Computed mean nearest-neighbour distance, density and band gap for crystals of three elements

For 7 crystals of three elements, the table gives mean nearest-neighbour distance, density and band gap as calculated with PBE+D2 in Quantum ESPRESSO 7.5. The mean atomic mass needs no calculation of the crystal, since the formula fixes it.

```
crystal	mean nearest-neighbour distance (Å)	density (g/cm³)	band gap (eV)	mean atomic mass (u)
CdSnAs2 (I-42d)	2.613	5.734	0.000	95
CdSnAs2 (R-3m)	2.797	7.218	0.000	95
Ni2SbAs (P-6m2)	2.470	8.340	0.000	79
Al2SbAs (R3m)	2.499	4.086	0.534	63
SrGeN2 (P4/nmm)	2.042	5.563	0.000	47
Si2GeC (P-4m2)	2.064	3.919	0.000	35
Ti4C3N (Pm-3m)	2.150	5.043	0.000	30
```

Of the crystals in the table, CdSnAs2 (R-3m) has the largest mean nearest-neighbour distance, 2.797 Å, and SrGeN2 the smallest mean nearest-neighbour distance, 2.042 Å. A tendency is clear: where the mean nearest-neighbour distance is larger, the mean atomic mass is mostly higher too. Against the trend, the mean atomic mass of Ti4C3N (30 u) is lower than that of SrGeN2 (47 u), even though the mean nearest-neighbour distance of Ti4C3N is larger, 2.150 Å against 2.042 Å. Band gaps calculated with PBE+D2 are usually smaller than measured ones.